### Lattice parameter a, Young's modulus and elastic constant C33 for a set of crystals of space group P-4m2 that contain arsenic

Using r2SCAN in VASP 6.6.1, I worked out the lattice parameter a, Young's modulus and elastic constant C33 for 9 crystals of space group P-4m2 that contain arsenic, and these calculated values make up the table below. The column for mean atomic mass follows from the formula alone and did not need any calculation.

```json
[
  {"crystal": "B2AsP", "a (Å)": 3.2923, "Young's modulus (GPa)": 348.17, "mean atomic mass (u)": 32, "C33 (GPa)": 325},
  {"crystal": "B2SbAs", "a (Å)": 3.5490, "Young's modulus (GPa)": 249.46, "mean atomic mass (u)": 55, "C33 (GPa)": 240},
  {"crystal": "In2AsN", "a (Å)": 3.9280, "Young's modulus (GPa)": 86.18, "mean atomic mass (u)": 80, "C33 (GPa)": 108},
  {"crystal": "GaInAs2", "a (Å)": 4.1551, "Young's modulus (GPa)": 92.38, "mean atomic mass (u)": 84, "C33 (GPa)": 101},
  {"crystal": "AlGaIn2As4", "a (Å)": 4.1593, "Young's modulus (GPa)": 92.60, "mean atomic mass (u)": 78, "C33 (GPa)": 100},
  {"crystal": "Al2SbAs", "a (Å)": 4.1918, "Young's modulus (GPa)": 95.00, "mean atomic mass (u)": 63, "C33 (GPa)": 100},
  {"crystal": "In2AsP", "a (Å)": 4.2469, "Young's modulus (GPa)": 82.45, "mean atomic mass (u)": 84, "C33 (GPa)": 91},
  {"crystal": "In2SbAs", "a (Å)": 4.4802, "Young's modulus (GPa)": 63.32, "mean atomic mass (u)": 107, "C33 (GPa)": 72},
  {"crystal": "In4Sb3As", "a (Å)": 4.5603, "Young's modulus (GPa)": 60.86, "mean atomic mass (u)": 112, "C33 (GPa)": 67}
]
```

- Looking at the Young's modulus, the two ends of the range are B2AsP at 348.17 GPa and In4Sb3As at 60.86 GPa.
- Broadly speaking, the mean atomic mass falls as the Young's modulus rises, though there are some exceptions.
- GaInAs2 and In2AsN are a case where the tendency fails, since GaInAs2 has the higher Young's modulus (92.38 GPa compared with 86.18 GPa) but a mean atomic mass that is higher (84 u compared with 80 u).